Computed formation energy and volume per atom for a set of crystals that contain arsenic

For 13 crystals that contain arsenic, we report the formation energy and volume per atom as obtained from calculations with PBEsol, run in VASP. The mean atomic mass in the table is not a result of the calculations but follows directly from the chemical formula.

| crystal | structure | mean atomic mass (u) | formation energy (eV/atom) | volume per atom (Å³) |
|---|---|---|---|---|
| BaPb2As2 | P-3m1 | 140 | -0.425 | 31.6 |
| ZnPbAsI | Pmm2 | 119 | -0.143 | 33.3 |
| AgSbAsI | Pmc2_1 | 108 | 0.183 | 27.1 |
| AlIn4Sb2As3 | Cm | 95 | -0.160 | 29.5 |
| Ga6Sb5As | Pm | 92 | -0.139 | 27.5 |
| Ga4In4SbAs7 | Amm2 | 87 | -0.203 | 26.1 |
| Ga2In2As3P | Pm | 78 | -0.244 | 24.6 |
| Ga3As2P | Cm | 65 | -0.338 | 21.8 |
| GaAlAs2 | P2/m | 62 | -0.170 | 23.4 |
| CaCuAs | P4/nmm | 60 | -0.761 | 18.9 |
| SrAsNO2 | P4/mmm | 42 | -1.244 | 11.4 |
| Al2AsP | P3m1 | 40 | -0.493 | 21.7 |
| MgAs2O6 | Cmmm | 30 | -1.594 | 9.8 |

In general, the formation energy follows the volume per atom: where the volume per atom is larger, the formation energy is usually higher too. One departure from this trend is BaPb2As2: its volume per atom of 31.6 Å³ is larger than that of GaAlAs2 (23.4 Å³), yet its formation energy, -0.425 eV/atom, is lower than the -0.170 eV/atom of GaAlAs2. The same kind of departure appears when ZnPbAsI is compared with AgSbAsI. The volume per atom of ZnPbAsI is larger, at 33.3 Å³ versus 27.1 Å³, while its formation energy is lower, at -0.143 eV/atom versus 0.183 eV/atom. For the 4 crystals that contain antimony, the mean formation energy comes to -0.080 eV/atom, against -0.601 eV/atom for the other entries. The formation energy ranges from -1.594 eV/atom for MgAs2O6 up to 0.183 eV/atom for AgSbAsI.